Log entry: band gap and volume per atom of crystals of three elements

Table of band gap and volume per atom for 10 crystals of three elements. The calculations were done in VASP 6.6.1 with r2SCAN+D3(BJ).

| crystal | structure | band gap (eV) | volume per atom (Å³) |
|---|---|---|---|
| Si3GeS8 | I-42m | 1.6 | 21.1 |
| TaMoS4 | P-3m1 | 0.0 | 18.7 |
| Sc8TeSe3 | P3m1 | 0.0 | 23.1 |
| AgGaS2 | P-6m2 | 0.0 | 22.8 |
| SnTeSe | P6_3mc | 0.0 | 27.7 |
| Hg2SeS | P-4m2 | 0.0 | 27.4 |
| Bi2TeS2 | R-3m | 1.5 | 28.9 |
| ZrSnTe4 | P2/m | 0.0 | 32.3 |
| Ga5InSe9 | P31m | 0.0 | 22.7 |
| Al6SbAs5 | P3m1 | 0.8 | 23.6 |

Volume per atom and band gap look unrelated in this set, at least as far as we can tell from the table. The volume per atom of ZrSnTe4 is largest in the table at 32.3 Å³, while that of TaMoS4 is smallest at 18.7 Å³. Mean volume per atom: 28.0 Å³ for the 4 crystals that contain tellurium, 22.7 Å³ for all others.